Listed below are 14 films that contain aluminium together with their band gap and ionisation energy. These quantities were computed at the PBE0@PBE level, and GPAW 26.7.0 was used for all calculations. The atomic positions and cell parameters had been optimized with PBEsol before these calculations were performed.

```json
[
  {"crystal": "AlNO4(100)", "crystal structure": "P2_1", "film": "3.9 Å", "band gap (eV)": 7.93, "ionisation energy (eV)": 9.78},
  {"crystal": "Al2O3(0001)", "crystal structure": "R-3c", "film": "6.5 Å", "band gap (eV)": 7.56, "ionisation energy (eV)": 8.84},
  {"crystal": "TaAlO4(001)", "crystal structure": "C2/m", "film": "18.5 Å", "band gap (eV)": 6.45, "ionisation energy (eV)": 8.53},
  {"crystal": "Al2S3(0001)", "crystal structure": "R-3c", "film": "10.9 Å", "band gap (eV)": 2.94, "ionisation energy (eV)": 8.01},
  {"crystal": "AlInS3(11-20)", "crystal structure": "R3c", "film": "12.6 Å", "band gap (eV)": 2.73, "ionisation energy (eV)": 7.16},
  {"crystal": "GaAlN2(11-20)", "crystal structure": "R3m", "film": "6.3 Å", "band gap (eV)": 3.98, "ionisation energy (eV)": 7.05},
  {"crystal": "AlGaB2N4(11-20)", "crystal structure": "P3m1", "film": "7.2 Å", "band gap (eV)": 4.15, "ionisation energy (eV)": 6.29},
  {"crystal": "AlInP2(11-20)", "crystal structure": "R3m", "film": "6.0 Å", "band gap (eV)": 1.88, "ionisation energy (eV)": 6.24},
  {"crystal": "AlBN2(11-20)", "crystal structure": "–", "film": "7 Å, Al at the surface", "band gap (eV)": 4.38, "ionisation energy (eV)": 6.19},
  {"crystal": "Al4N3F3(100)", "crystal structure": "C2", "film": "8.1 Å", "band gap (eV)": 3.53, "ionisation energy (eV)": 6.09},
  {"crystal": "AlGaSbP(11-20)", "crystal structure": "R3m", "film": "4.1 Å", "band gap (eV)": 3.01, "ionisation energy (eV)": 6.07},
  {"crystal": "Al3In2As5(100)", "crystal structure": "Imm2", "film": "6.2 Å", "band gap (eV)": 1.55, "ionisation energy (eV)": 5.93},
  {"crystal": "AlInAs2(11-20)", "crystal structure": "R3m", "film": "12.5 Å", "band gap (eV)": 2.27, "ionisation energy (eV)": 5.81},
  {"crystal": "AlSb(11-20)", "crystal structure": "wurtzite", "film": "10.9 Å", "band gap (eV)": 2.24, "ionisation energy (eV)": 5.63}
]
```

In most cases, the ionisation energy is higher where the band gap is larger. This tendency does not hold for AlBN2(11-20) and Al2S3(0001). Although AlBN2(11-20) has the larger band gap of the two (4.38 eV against 2.94 eV), its ionisation energy, 6.19 eV, is lower than that of Al2S3(0001), 8.01 eV. The smallest band gap is obtained for Al3In2As5(100), with 1.55 eV, and the largest for AlNO4(100), with 7.93 eV. Averaged over the 3 crystals that contain oxygen, the band gap is 7.31 eV. For the rest of the table, the average is 2.97 eV.